### Computed effective electron mass, density and mean nearest-neighbour distance of crystals of three elements

The effective electron mass, density and mean nearest-neighbour distance shown here for 8 crystals of three elements were obtained by calculation, with PBE as the method and CP2K as the program. The mean atomic mass comes straight from the formula and is not an outcome of the calculations.

| crystal | structure | electron mass (mₑ) | mean atomic mass (u) | density (g/cm³) | mean nearest-neighbour distance (Å) |
|---|---|---|---|---|---|
| TaAlO4 | Cmmm | 0.87 | 45.3 | 7.160 | 1.959 |
| Ca3Se2S | P-6m2 | 0.54 | 51.7 | 3.307 | 2.952 |
| LiInS2 | Pmmm | 0.52 | 46.5 | 3.052 | 2.563 |
| Cs2PtC2 | P-3m1 | 0.35 | 97.0 | 5.279 | 2.264 |
| MgZn3Se4 | I-42m | 0.11 | 67.0 | 4.505 | 2.507 |
| TaNbO5 | Pmn2_1 | 0.65 | 50.6 | 5.931 | 1.876 |
| ZrSiO4 | C2 | 0.67 | 30.6 | 2.131 | 1.713 |
| ZrSn3O8 | P2 | 0.28 | 47.9 | 6.288 | 2.069 |

On the whole, crystals with a larger effective electron mass have a lower mean atomic mass, though there are exceptions. Ca3Se2S does not fit this tendency: its effective electron mass is larger than that of ZrSn3O8 (0.54 mₑ against 0.28 mₑ), yet its mean atomic mass is higher (51.7 u against 47.9 u). Grouping by whether they contain oxygen, we find a mean effective electron mass of 0.62 mₑ for the 4 that do and 0.38 mₑ for those that do not.